**Calculated Poisson's ratio, transverse speed of sound and longitudinal speed of sound for crystals that contain oxygen**

The following table gives the Poisson's ratio, transverse speed of sound and longitudinal speed of sound of 12 crystals that contain oxygen. The values are results of optPBE-vdW calculations carried out in VASP.

```
crystal                    Poisson's ratio  transverse speed of sound (km/s)  longitudinal speed of sound (km/s)
PbO (rock salt)                     0.3093                               2.0                                3.71
BaO (rock salt)                     0.2799                               2.5                                4.52
TaNbBi2O8 (P2)                      0.3038                               2.5                                4.63
CdO (rock salt)                     0.3374                               2.4                                4.92
SrAgO2 (P4/mmm)                     0.2843                               2.8                                5.07
SrO (rock salt)                     0.2312                               3.4                                5.80
Sc2InCu3O6 (C2/m)                   0.3591                               2.8                                6.01
CuScO2 (R-3m)                       0.3486                               3.2                                6.64
Mg2GeSnO6 (R3)                      0.2654                               4.1                                7.17
KLiTa2O6 (Fm-3m)                    0.2518                               4.2                                7.28
BaSiO3 (cubic perovskite)           0.2200                               4.4                                7.37
MgO (rock salt)                     0.1830                               6.0                                9.58
```

Sc2InCu3O6 shows the highest Poisson's ratio in the table (0.3591), MgO the lowest (0.1830). The Poisson's ratio and the transverse speed of sound broadly run against each other: crystals whose Poisson's ratio is higher mostly have a lower transverse speed of sound. An exception is CuScO2: its Poisson's ratio is higher than that of BaO (0.3486 against 0.2799), yet its transverse speed of sound is higher (3.2 km/s against 2.5 km/s).